For 8 bismuth-doped crystals that contain antimony I ran r2SCAN calculations in VASP 6.6.1 to get the change in volume per atom and gap between filled and empty levels. The values are in the table.

```
crystal	crystal structure	defect	change in volume (%)	gap between filled and empty levels (eV)
Ga4SnSb2Te	I-42m	Bi-doped, cell of 32 atoms	0.1	0.00
Al4SbAs3	Pmm2	Bi-doped, cell of 32 atoms	0.5	1.03
In2SbAs	P3m1	Bi-doped, cell of 36 atoms	0.5	0.00
Na3Sb	P6_3/mmc	Bi-doped, cell of 24 atoms	0.6	0.86
Sb4Te5Se	P-1	Bi-doped, cell of 30 atoms	0.6	0.38
Hf4CoIr3Sb4	P-43m	Bi-doped, cell of 24 atoms	0.7	1.30
B5Sb2AsP2	R3m	Bi-doped, cell of 30 atoms	0.9	0.46
Ga4CdSb4Se	R3m	Bi-doped, cell of 40 atoms	1.1	0.00
```

The change in volume per atom does not follow the gap between filled and empty levels in any obvious way here.